Crystals that contain aluminium compared by effective hole mass and band gap

For 6 crystals that contain aluminium, the effective hole mass and band gap below were calculated with PBE in Quantum ESPRESSO. Crystal structures come from a prior relaxation with PBEsol. Mean atomic mass comes from the formula, not from the calculations.

| crystal | hole mass (mₑ) | band gap (eV) | mean atomic mass (u) |
|---|---|---|---|
| AlCuS2 (I-42d) | 0.66 | 1.792 | 39 |
| GaAl3N4 (P-43m) | 0.63 | 3.431 | 26 |
| Al6Sb2As3P (Cm) | 0.24 | 1.126 | 55 |
| Al3AsP2 (Cc) | 0.32 | 1.504 | 36 |
| Al2GaInO6 (P-3m1) | 1.52 | 2.737 | 33 |
| Sc3Al2N5 (Immm) | 0.42 | 0.610 | 26 |

Crystals with a larger band gap mostly have a larger effective hole mass. One exception: GaAl3N4 has a larger band gap than AlCuS2 (3.431 eV against 1.792 eV), while its effective hole mass is smaller (0.63 mₑ against 0.66 mₑ). The band gap is largest for GaAl3N4 (3.431 eV) and smallest for Sc3Al2N5 (0.610 eV).